Using the unnamed code at the PBEsol level, we calculated the band gap and effective hole mass of 17 crystals that contain gallium. The results are tabulated below.

\begin{tabular}{lrr}
\hline
crystal & band gap (eV) & hole mass (mₑ) \\
\hline
AlGa7N8 (Cm) & 2.137 & 0.45 \\
GaInC3N6 (R3c) & 2.029 & 1.89 \\
Ga4Te2Se3S (Cm) & 1.538 & 0.39 \\
Al4GaAs5 (Cm) & 1.338 & 0.20 \\
YGa2BN4 (Cm) & 1.119 & 1.41 \\
Ga2BP3 (Cmc2\_1) & 1.038 & 0.29 \\
Y2Sc2Ga3N7 (Imm2) & 0.960 & 0.44 \\
AlGa4SbAsP3 (Cm) & 0.723 & 0.29 \\
AlGa4SbAs2P2 (Cm) & 0.672 & 0.16 \\
YAl2Ga2N5 (R3m) & 0.665 & 0.65 \\
Al3GaGeSb2Te (Cm) & 0.630 & 0.16 \\
Al2GaCd3Sb3Te3 (Cm) & 0.618 & 0.12 \\
AlGa3In2P6 (Cm) & 0.505 & 0.22 \\
Ga5AsP3N (Imm2) & 0.460 & 0.15 \\
AlGa2InSb2AsP (Cm) & 0.369 & 0.08 \\
Al2GaInSbAs3 (P1) & 0.353 & 0.10 \\
Al2GaSb2P (I-4m2) & 0.345 & 0.14 \\
\hline
\end{tabular}

Sorting the table by effective hole mass shows the band gap generally increasing as well, with some exceptions. YAl2Ga2N5 and Al4GaAs5 go against this tendency. YAl2Ga2N5 has the larger effective hole mass (0.65 mₑ against 0.20 mₑ), yet its band gap is smaller (0.665 eV against 1.338 eV).

The 6 crystals that contain nitrogen have a mean effective hole mass of 0.83 mₑ, compared with 0.20 mₑ for the rest. The effective hole mass ranges from 0.08 mₑ for AlGa2InSb2AsP to 1.89 mₑ for GaInC3N6.